This entry collects maximum shift of a host atom and defect formation energy for 6 tellurium interstitials in crystals that contain sulfur. None of the values is measured: I calculated all of them in VASP 6.6.1 with PBEsol.

```json
[
  {"crystal": "Cd6TeSe2S3", "crystal structure": "Cm", "defect": "Te interstitial, cell of 37 atoms", "max. shift of a host atom (Å)": 1.62, "defect formation energy (eV)": 1.90},
  {"crystal": "ReTeS", "crystal structure": "F-43m", "defect": "Te interstitial, cell of 25 atoms", "max. shift of a host atom (Å)": 1.33, "defect formation energy (eV)": 4.66},
  {"crystal": "SnPb4TeS4", "crystal structure": "Cm", "defect": "Te interstitial, cell of 31 atoms", "max. shift of a host atom (Å)": 0.95, "defect formation energy (eV)": 2.42},
  {"crystal": "Ba2ZrTe2S2", "crystal structure": "I4/mmm", "defect": "Te interstitial, cell of 36 atoms", "max. shift of a host atom (Å)": 1.35, "defect formation energy (eV)": 1.18},
  {"crystal": "ReMoTe2S2", "crystal structure": "Imm2", "defect": "Te interstitial, cell of 25 atoms", "max. shift of a host atom (Å)": 1.23, "defect formation energy (eV)": 3.59},
  {"crystal": "Hf2Sn2TeS7", "crystal structure": "Cm", "defect": "Te interstitial, cell of 25 atoms", "max. shift of a host atom (Å)": 0.20, "defect formation energy (eV)": 0.85}
]
```

Sorting the crystals by defect formation energy brings no clear order into their maximum shift of a host atom.

The defect energies are for neutral defects, with atoms exchanged with the pure elements.